Calculated density, formation energy and volume per atom of crystals of space group C2

This table gives the density, formation energy and volume per atom for 15 crystals of space group C2. The values come from calculations with PBE, done in VASP 6.6.1. The mean atomic mass follows directly from the formula. No calculation is needed for it.

```
crystal       density (g/cm³)  formation energy (eV/atom)  mean atomic mass (u)  volume per atom (Å³)
CdSnTeSe                6.329                      −0.352                109.42                28.711
Ge2TeS3                 3.562                      −0.225                 61.51                28.669
SnO2                    2.998                      −1.280                 50.24                27.827
In4Ag3AuI4N4            6.370                       0.202                 96.47                25.148
In2Cu2Se3S              5.299                      −0.451                 78.21                24.511
ScTaGePb3              10.958                       0.145                153.36                23.238
RbTlBi2O4               6.912                      −1.155                 96.48                23.179
K6TaNbO16               3.300                      −1.449                 31.85                16.027
Al8NiCu3                4.386                      −0.239                 38.77                14.675
Hf2Nb4B4C               8.723                      −0.589                 71.26                13.565
Zr3SiGe2N8              5.163                      −0.783                 39.93                12.843
LaNb2AlO8               5.566                      −2.855                 39.97                11.925
CdSi2GeO7               4.735                      −2.107                 32.11                11.262
Al3B5N8                 2.863                      −1.019                 15.44                 8.954
SiC3                    3.445                       0.894                 16.03                 7.726
```

At the top of the range in volume per atom stands CdSnTeSe, with 28.711 Å³. At the bottom stands SiC3, with 7.726 Å³. Crystals with a larger volume per atom mostly have a higher mean atomic mass as well. There are exceptions. The tendency fails for Ge2TeS3 and ScTaGePb3. Of the two, Ge2TeS3 has the larger volume per atom, with 28.669 Å³ against 23.238 Å³. But the mean atomic mass of Ge2TeS3 is lower: 61.51 u against 153.36 u.